# Longitudinal speed of sound, refractive index, Debye temperature and Young's modulus of crystals of three elements

The table lists longitudinal speed of sound, refractive index, Debye temperature and Young's modulus for 13 crystals of three elements. All values were calculated with PBEsol in VASP 6.6.1.

```
crystal           longitudinal speed of sound (km/s)  long-wavelength refractive index  elastic Debye temperature (K)  Young's modulus (GPa)
LiAg5I6 (P31m)                                   2.6                             2.227                          108.4                   16.3
Cs3KH4 (Pm-3m)                                   2.6                             1.788                          169.9                   19.2
K2PdCl4 (P4/mmm)                                 3.0                             1.680                          188.9                   20.8
CaPbO2 (Pmma)                                    3.5                             2.687                          219.9                   54.0
MgZn3Se4 (P-4m2)                                 4.4                             2.580                          261.3                   63.4
Y2Hf2O7 (C2/m)                                   5.0                             1.917                          297.2                   83.6
YAsO3 (R3m)                                      5.0                             1.869                          297.3                   58.5
Zn3BeS4 (P3m1)                                   5.9                             2.414                          396.8                   97.9
HfCdO3 (R3c)                                     5.7                             2.236                          420.1                  202.7
Al3GaP4 (P-43m)                                  7.3                             2.982                          499.5                  120.3
VGaO4 (Cmcm)                                     6.4                             2.108                          529.5                  146.2
HfSiO4 (Cmmm)                                    7.7                             2.078                          661.7                  351.7
Ca2MgO3 (P-3m1)                                  8.2                             1.936                          693.1                  200.0
```

Crystals with a higher longitudinal speed of sound mostly have a higher Debye temperature as well. Compare Zn3BeS4 with HfCdO3. The longitudinal speed of sound is 5.9 km/s for Zn3BeS4 and 5.7 km/s for HfCdO3, so it is higher for Zn3BeS4. The Debye temperature is 396.8 K for Zn3BeS4 and 420.1 K for HfCdO3, which is lower for Zn3BeS4.